The table below holds volume per atom, band gap and formation energy for 14 crystals that contain gallium. All values were calculated with PBEsol using the unnamed code. Band gaps calculated with PBEsol are usually smaller than measured ones.

\begin{tabular}{lrrr}
\hline
crystal & volume per atom (Å³) & band gap (eV) & formation energy (eV/atom) \\
\hline
GaSn (wurtzite) & 27.68 & 0.0 & 0.16 \\
AlGaIn2Sn8P4 (P-6m2) & 23.39 & 0.0 & 0.02 \\
GaGe (I-4m2) & 18.15 & 0.0 & 0.10 \\
YGaPt2 (P6\_3/mmc) & 18.25 & 0.0 & -1.05 \\
Mg6GaSb (Pmm2) & 21.55 & 0.0 & -0.09 \\
GaIn3As3P (Amm2) & 26.08 & 0.0 & -0.22 \\
GaTlTeSe (Ima2) & 27.52 & 0.2 & -0.42 \\
LiGa3As2Se2 (P-4m2) & 22.79 & 0.7 & -0.59 \\
ScGaN2 (Pmmn) & 10.30 & 1.4 & -1.08 \\
AlGa3P4 (R3m) & 20.20 & 1.4 & -0.45 \\
Al2GaInS6 (R3) & 18.39 & 1.6 & -0.83 \\
AlGa4InN6 (R3) & 11.82 & 1.7 & -0.61 \\
Y2Al5GaN8 (P4/mmm) & 10.36 & 1.8 & -1.03 \\
AlGa2N3 (Pm) & 11.07 & 2.3 & -0.87 \\
\hline
\end{tabular}

In most rows a larger volume per atom goes with a higher formation energy. Counterexample: volume per atom of LiGa3As2Se2 is larger than that of GaGe (22.79 Å³, 18.15 Å³), yet the formation energy of LiGa3As2Se2 is lower (−0.59 eV/atom, 0.10 eV/atom). The highest formation energy belongs to GaSn (0.16 eV/atom) and the lowest to ScGaN2 (−1.08 eV/atom). The 4 crystals that contain nitrogen average −0.90 eV/atom in formation energy. The others average −0.34 eV/atom.